For 13 crystals that contain oxygen, the table gives the band gaps. These are calculated values, obtained with MS2 in GPAW. The crystal structures used here had been relaxed beforehand with LDA. The mean atomic mass is fixed by the composition, so it is given here without any calculation.

| crystal | structure | mean atomic mass (u) | band gap (eV) |
|---|---|---|---|
| GeO2 | P3_121 | 34.9 | 4.0 |
| KNbO3 | P4mm | 36.0 | 1.9 |
| KLaTi2O6 | P4/mmm | 37.0 | 2.3 |
| KLaO2 | R-3m | 52.5 | 4.0 |
| LiLa4CuO8 | Cmmm | 53.9 | 1.3 |
| GaInCd3SnO8 | Cm | 54.9 | 0.6 |
| Lu2ScGaO6 | P-6m2 | 56.1 | 3.3 |
| Ta2O5 | C2/m | 63.1 | 2.3 |
| Ta2O5 | I4/mmm | 63.1 | 1.9 |
| RbLaO2 | R-3m | 64.1 | 3.6 |
| BaSrCuBrO2 | R3m | 66.7 | 2.7 |
| RhIr3O8 | Cmmm | 67.3 | 0.0 |
| Ba2CuBrO2 | R-3m | 75.0 | 2.5 |

Take Ta2O5 (I4/mmm) and RbLaO2: their mean atomic masses (63.1 u and 64.1 u) are close, while their band gaps (1.9 eV and 3.6 eV) are clearly apart. In this table, the mean atomic mass and the band gap show no clear relation to each other.